Maximum atomic spin moment and formation energy of crystals that contain oxygen

For 9 crystals that contain oxygen, we calculated the maximum atomic spin moment and formation energy with PBE+U, running VASP 6.6.1. Here is what came out.

| crystal | structure | max. spin moment of an atom (μB) | formation energy (eV/atom) |
|---|---|---|---|
| Ca2VGaO6 | Fm-3m | 0.0 | -2.742 |
| LiVPO4 | Cmcm | 2.7 | -2.656 |
| SrCr2B2O7 | C2 | 2.9 | -2.588 |
| Na2V3CrO8 | P1 | 3.6 | -2.262 |
| Sr3Fe2O5 | Immm | 3.7 | -2.463 |
| Rb3Mn2O4 | Cmcm | 3.7 | -1.704 |
| Ba2FeGe2O7 | P-42_1m | 3.7 | -2.552 |
| Zn3FeSi2O8 | P2_1/c | 3.8 | -2.343 |
| Mn3BiO6 | P6_3mc | 3.9 | -1.883 |

The formation energy is highest for Rb3Mn2O4 and lowest for Ca2VGaO6, with values of -1.704 eV/atom and -2.742 eV/atom. As a rough rule here, the higher the formation energy, the larger the maximum atomic spin moment. The trend does not hold for Na2V3CrO8 compared with Sr3Fe2O5. With -2.262 eV/atom against -2.463 eV/atom, Na2V3CrO8 has the higher formation energy, but its maximum atomic spin moment of 3.6 μB is smaller than that of Sr3Fe2O5, which is 3.7 μB.